**Volume per atom, minimum direct gap, density and formation energy for crystals of four elements**

This section collects volume per atom, minimum direct gap, density and formation energy for 13 crystals of four elements. All values are my own r2SCAN results from VASP 6.6.1.

\begin{tabular}{lrrrr}
\hline
crystal & volume per atom (Å³) & minimum direct gap (eV) & density (g/cm³) & formation energy (eV/atom) \\
\hline
Ge2As2Te3S2 (Cm) & 27.62 & 0.37 & 5.0 & -0.009 \\
InGe2SbTe5 (Cm) & 31.86 & 0.47 & 5.9 & -0.121 \\
Cu2HgSiS4 (Pmn2\_1) & 19.23 & 0.74 & 5.2 & -0.501 \\
LaTa2AlS8 (C2) & 23.01 & 1.24 & 4.7 & -1.272 \\
Sc3Al3Ga2N8 (Pm) & 12.04 & 3.31 & 4.0 & -1.452 \\
YSc4GaN6 (P2/m) & 11.74 & 0.72 & 5.0 & -1.770 \\
Sr2CuAuO4 (C2/m) & 15.09 & 1.36 & 6.9 & -1.787 \\
Sr2SnPbO6 (Fm-3m) & 14.29 & 0.46 & 6.9 & -2.155 \\
CaNbNO2 (P4mm) & 13.72 & 2.40 & 4.3 & -2.538 \\
La2Ag2Si3O10 (I4/mmm) & 11.06 & 1.93 & 6.5 & -2.632 \\
LuSc2BiO6 (P4/mmm) & 12.92 & 2.21 & 7.3 & -2.727 \\
Na2TaNbO6 (Fm-3m) & 12.31 & 2.37 & 5.6 & -2.835 \\
Lu2TaNbO8 (Immm) & 12.85 & 2.84 & 8.1 & -3.395 \\
\hline
\end{tabular}

- I see a general tendency for formation energy and volume per atom to increase together.
- The tendency does not hold for Sc3Al3Ga2N8 and CaNbNO2. Although Sc3Al3Ga2N8 has the higher formation energy, -1.452 eV/atom compared with -2.538 eV/atom, its volume per atom of 12.04 Å³ is smaller than the 13.72 Å³ of CaNbNO2.
- The volume per atom ranges from 11.06 Å³ for La2Ag2Si3O10 to 31.86 Å³ for InGe2SbTe5.
- Among the 3 entries that contain sulfur, the volume per atom averages 23.29 Å³. The remaining crystals average 14.79 Å³.